# Crystals that contain palladium and their calculated net spin moments per atom

The table below lists the net spin moments per atom of 20 crystals that contain palladium, calculated with r2SCAN in the unnamed plane-wave code. The calculations were performed on crystal structures that had first been relaxed with PBEsol. The mean atomic mass requires no calculation. It is obtained from the formula of each crystal.

| crystal | net moment per atom (μB) | mean atomic mass (u) |
|---|---|---|
| Fe12PdPt3 (I4/mmm) | 2.265 | 85.11 |
| SmCdPd (P-62m) | 1.984 | 123.06 |
| Fe3CoAuPd (Amm2) | 1.823 | 88.31 |
| Co5Pd (P-3m1) | 1.540 | 66.85 |
| Co12Pd3Ir (P-6m2) | 1.462 | 76.17 |
| Co9Pd5 (P3m1) | 1.302 | 75.89 |
| MnFe2Ni6Pd3 (Pm) | 1.293 | 69.84 |
| MnFe2Ni6Pd3 (Pmm2) | 1.291 | 69.84 |
| MnFe2Ni5Pd4 (Pmm2) | 1.272 | 73.81 |
| NdCdPd (P-62m) | 1.232 | 121.02 |
| Co4Pd3 (C2/m) | 1.226 | 79.28 |
| Co3Ni4Pd (P2/m) | 1.107 | 64.75 |
| Co3Ni3Pd4 (Cm) | 0.955 | 77.86 |
| FeNi3Pd3Pt (P-4m2) | 0.814 | 93.28 |
| FePd6Pt (Cmcm) | 0.726 | 111.18 |
| Co3Ni4Pd8Pt (R3m) | 0.708 | 91.13 |
| NiPd (C2/m) | 0.567 | 82.56 |
| NiPd (CsCl type) | 0.565 | 82.56 |
| Co2Pd4Si3 (Amm2) | 0.216 | 69.76 |
| MnNi2Pd (Pmmm) | 0.000 | 69.69 |

The largest net spin moment per atom in the table belongs to Fe12PdPt3, at 2.265 μB, while the smallest is that of MnNi2Pd, at 0.000 μB. Within this table, the net spin moment per atom and the mean atomic mass show no clear relation to each other. In net spin moment per atom, NdCdPd and Co4Pd3 are almost equal, at 1.232 μB and 1.226 μB. In mean atomic mass, by contrast, they differ distinctly, at 121.02 u and 79.28 u. The 10 crystals that contain nickel have a mean net spin moment per atom of 0.857 μB, against 1.378 μB for the remaining crystals.

These results do not indicate whether all of the crystals can be made. Some of them remain purely theoretical.